# Sheets that contain carbon: mean nearest-neighbour distance and in-plane Young's modulus

Here are 8 sheets that contain carbon, and for each one we've got the mean nearest-neighbour distance and in-plane Young's modulus, computed with PET-OMat-S using UPET 0.3.1.

```
crystal  mean nearest-neighbour distance (Å)  in-plane Young's modulus (N/m)
GeSn3C4                                 1.97                          103.33
GeSnC2                                  1.92                          114.73
SiSnCS                                  2.02                           67.46
Ge3SnC4                                 1.89                          128.71
SiGeCS                                  1.97                           80.56
GeC                                     1.87                          143.34
SnC                                     2.07                           92.32
SiPbCS                                  2.04                           53.02
```

- The range of in-plane Young's modulus runs from 53.02 N/m for SiPbCS up to 143.34 N/m for GeC.
- Crystals with a larger mean nearest-neighbour distance mostly have a lower in-plane Young's modulus.
- It doesn't hold for SnC compared with SiSnCS. Its mean nearest-neighbour distance is larger (2.07 Å against 2.02 Å), yet its in-plane Young's modulus, at 92.32 N/m, is higher than that of SiSnCS, at 67.46 N/m.
- The 3 crystals that contain sulfur have a mean in-plane Young's modulus of 67.01 N/m, the rest 116.49 N/m.